The table below lists the elastic constant C11 and band gap of 6 crystals of space group Fm-3m that contain silver. All values were calculated with PBEsol in SIESTA 5.4.2.

```
crystal    C11 (GPa)  band gap (eV)
Cs2YAgI6        40.2            2.6
Cs2YAgF6        67.8            3.2
Li3Ag           31.9            0.0
LiAg7          122.5            0.0
LaAg3           90.4            0.0
Cs2YAgCl6       51.9            4.0
```

On average, the band gap is 3.3 eV for the 3 crystals that contain yttrium and 0.0 eV for the others. The values given here reveal no systematic dependence of the elastic constant C11 on the band gap.